**Computed mean nearest-neighbour distance and formation energy of crystals that contain tantalum**

The values in the table were obtained from PBEsol calculations in VASP 6.6.1 and cover the mean nearest-neighbour distance and formation energy of 11 crystals that contain tantalum.

| crystal | structure | mean nearest-neighbour distance (Å) | formation energy (eV/atom) |
|---|---|---|---|
| Ta2Pt6Si | P-6 | 2.6220 | -0.525 |
| ZrTa3Si2 | Fmm2 | 2.6212 | -0.639 |
| TaV4Mo | F-43m | 2.6148 | -0.088 |
| Ti3Ta3Al2C4 | P3m1 | 2.2445 | -0.757 |
| Hf3Ta5N8 | Amm2 | 2.2028 | -1.508 |
| Ca2ZrTaO6 | P4/mmm | 2.1716 | -3.043 |
| Ba4TaNbRu2O12 | I4/mmm | 2.1463 | -2.557 |
| TaWCN | P-6 | 2.0666 | -0.521 |
| TaZn2AlO6 | Fm-3m | 2.0134 | -1.908 |
| TiTa2NbO8 | P-1 | 2.0053 | -2.812 |
| SrHfTa2O8 | Cm | 1.9787 | -3.113 |

The highest formation energy in the table was found for TaV4Mo (-0.088 eV/atom), the lowest formation energy for SrHfTa2O8 (-3.113 eV/atom). Across the table, the mean nearest-neighbour distance was generally larger for crystals whose formation energy was higher. Comparing TaWCN with Ti3Ta3Al2C4 went against the tendency: the formation energy of TaWCN was higher (-0.521 eV/atom against -0.757 eV/atom), yet its mean nearest-neighbour distance was smaller (2.0666 Å against 2.2445 Å). Splitting the table gave a mean formation energy of -2.687 eV/atom for the 5 crystals that contain oxygen and of -0.673 eV/atom for the rest. These calculations did not show whether all of these crystals can be made, and some of them exist only on paper.